## Summary of computed degree of spin polarisation near the Fermi level and density for crystals with the rock-salt structure

Listed below are the degree of spin polarisation near the Fermi level and density of 8 crystals with the rock-salt structure, each computed at the r2SCAN level with VASP.

| crystal | degree of spin polarisation (%) | density (g/cm³) |
|---|---|---|
| GdN | 100.0 | 9.25 |
| HoAs | 58.5 | 8.20 |
| HoS | 82.3 | 7.78 |
| GdAs | 76.9 | 7.56 |
| ErP | 96.3 | 7.48 |
| DyP | 97.4 | 7.06 |
| VO | 64.4 | 6.13 |
| FeS | 94.5 | 4.68 |

A comparison of the density with the degree of spin polarisation near the Fermi level revealed no systematic connection for these crystals. The density ranged from 4.68 g/cm³ for FeS to 9.25 g/cm³ for GdN. A similar density did not imply a similar degree of spin polarisation near the Fermi level: GdAs (7.56 g/cm³) and ErP (7.48 g/cm³) had values of degree of spin polarisation near the Fermi level of 76.9 % and 96.3 %, respectively.